For this table I ran the unnamed code with PBE on 9 point defects in crystals that contain silicon and took their defect formation energy and outward shift of the neighbours from the output.

```
crystal   crystal structure                                               defect  defect formation energy (eV)  mean outward shift of neighbours (Å)
LuRu2Si2             I4/mmm                  Lu-on-Ru antisite, cell of 25 atoms                           2.7                                 0.243
Li6WSiS8              P-42m           Li vacancy (site 2 of 3), cell of 31 atoms                           2.7                                −0.030
W3MoSi8                C2/m            W vacancy (site 1 of 2), cell of 35 atoms                           2.9                                −0.053
W2Si3Ge                Amm2  W vacancy (next to 2 Ge and 8 Si), cell of 35 atoms                           2.5                                −0.055
Si5GeN8                  Pm            N vacancy (site 7 of 8), cell of 41 atoms                           5.4                                −0.064
HfPtSi         half-Heusler                         Pt vacancy, cell of 23 atoms                           3.0                                −0.125
Si4SnC5                P3m1                  Si-on-Sn antisite, cell of 40 atoms                          −3.2                                −0.188
SiSnC2               P6_3mc                  Si-on-Sn antisite, cell of 32 atoms                          −2.2                                −0.193
Si7Sn                  Pmm2                         Sn vacancy, cell of 31 atoms                           3.0                                −0.354
```

In this table, defect formation energy does not follow outward shift of the neighbours in any consistent direction. The defect energies assume neutral defects and atoms exchanged with the pure elements.